## Germanium-doped crystals: distance to the site's neighbours and change in volume per atom

This table covers 19 germanium-doped crystals. It shows distance to the site's neighbours and change in volume per atom. These were computed with MACE-MPA-0, using MACE 0.3.16.

| crystal | crystal structure | defect | mean distance to neighbours (Å) | change in volume (%) |
|---|---|---|---|---|
| Ti2SnC | P6_3/mmc | Ge-doped, +1.6% biaxial strain in the (0001) plane, cell of 32 atoms | 3.0469 | −0.75 |
| Al5InAs6 | P-3m1 | Ge-doped, cell of 36 atoms | 2.6946 | 0.30 |
| In5Sb4P | R3m | Ge-doped, cell of 30 atoms | 2.6526 | −1.26 |
| GaInAsN | P3m1 | Ge-doped, +2.4% biaxial strain in the (0001) plane, cell of 36 atoms | 2.5352 | 1.87 |
| Al4CuRu | R-3m | Ge-doped, cell of 24 atoms | 2.4711 | −0.21 |
| Al4P3N | P-43m | Ge-doped, cell of 32 atoms | 2.4492 | 0.67 |
| GaAlP2 | P-4m2 | Ge-doped, cell of 32 atoms | 2.4001 | 0.05 |
| GaP | zinc blende | Ge-doped, cell of 32 atoms | 2.3941 | 0.07 |
| WN2 | Fd-3m | Ge-doped, cell of 24 atoms | 2.3395 | 4.39 |
| Ga3InB2P6 | P3m1 | Ge-doped, cell of 36 atoms | 2.3272 | −0.32 |
| Si3N4 | P31c | Ge-doped, cell of 28 atoms | 2.1791 | 6.77 |
| Sc2GaInO6 | R3 | Ge-doped, cell of 40 atoms | 1.9988 | −1.89 |
| BiFeO3 | R3c | Ge-doped, cell of 30 atoms | 1.9686 | −0.83 |
| GaInO3 | R3c | Ge-doped, cell of 40 atoms | 1.9674 | 0.27 |
| Al2InN3 | Cmc2_1 | Ge-doped, cell of 36 atoms | 1.9540 | −0.86 |
| LaAlO3 | I4/mcm | Ge-doped, cell of 40 atoms | 1.9089 | 0.34 |
| Al3BN4 | Cmc2_1 | Ge-doped, cell of 64 atoms | 1.8838 | 2.05 |
| LiAl4Cu3O8 | C2 | Ge-doped, cell of 32 atoms | 1.7878 | 1.43 |
| SiO2 | P4_12_12 | Ge-doped, cell of 24 atoms | 1.7492 | 0.26 |

Ge-doped Ti2SnC has the largest distance to the site's neighbours, at 3.0469 Å. Ge-doped SiO2 has the smallest, at 1.7492 Å. Distance to the site's neighbours does not tell us much about change in volume per atom here. There is no clear pattern. The distance to the site's neighbours of Ge-doped WN2 is 2.3395 Å. For Ge-doped Ga3InB2P6, it is 2.3272 Å, nearly the same. But the change in volume per atom values are 4.39 % and −0.32 %. Consider the 6 crystals that contain oxygen. On average their distance to the site's neighbours is 1.8968 Å. The remaining crystals average 2.4098 Å.